**Computed density of states near the Fermi level and work function of selected films that contain germanium**

We computed the density of states near the Fermi level and work function of 7 films that contain germanium with PBEsol in SIESTA. The values are listed below. We did not relax the structures again. They had already been relaxed with PBE.

```
crystal,crystal structure,film,DOS within 0.2 eV of the Fermi level (states/eV per atom),work function (eV)
NiPtGe(100),I-4m2,3.9 Å,0.67,4.90
Pt2SiGe(100),Pmma,9.9 Å,0.18,4.82
SnGeSiC(11-20),R3m,5.7 Å,0.47,4.75
FeGe(001),P2_13,9.3 Å,0.87,4.37
GePb2C(10-10),P6_3mc,7.1 Å,0.49,4.23
Ge3Sn4(001),C2/m,12.3 Å,0.42,4.14
TiCuGe(100),Cmcm,3.8 Å,0.71,4.01
```

Of all entries, NiPtGe(100) shows the largest work function, at 4.90 eV, while TiCuGe(100) shows the smallest work function, at 4.01 eV. We find no clear connection between the density of states near the Fermi level and the work function for these crystals.